### Crystals that contain oxygen, computed minimum direct gap and minimum optical phonon frequency

Below are minimum direct gap and minimum optical phonon frequency of 11 crystals that contain oxygen. The values come from PBE calculations run in Quantum ESPRESSO.

```
crystal,structure,minimum direct gap (eV),min. optical phonon at Γ (cm⁻¹)
SrHfO3,R3m,4.121,-30.26
TiO2,Fd-3m,3.303,36.03
SrHf2PbO6,P4/mmm,3.159,-87.58
Y2Zr2O7,Fd-3m,2.930,17.52
AlAgO2,P6_3/mmc,2.409,51.66
SiPb2O4,I4/mmm,2.131,-85.93
KSbO2,R-3m,1.454,-165.80
LaAgSO,P4/nmm,1.336,30.57
CaCdO2,P4/mmm,1.067,127.99
Ga2Ge2O7,Fd-3m,0.919,-114.90
LiGaO2,P4/mmm,0.909,76.00
```

Sorting by minimum direct gap gives no recognisable pattern in minimum optical phonon frequency. With minimum direct gap of 0.919 eV and 0.909 eV, Ga2Ge2O7 and LiGaO2 are near twins in that respect. In minimum optical phonon frequency they differ: −114.90 cm⁻¹ and 76.00 cm⁻¹.

A minus sign in the phonon frequency column denotes an imaginary frequency, which indicates that the structure is not stable in its current form.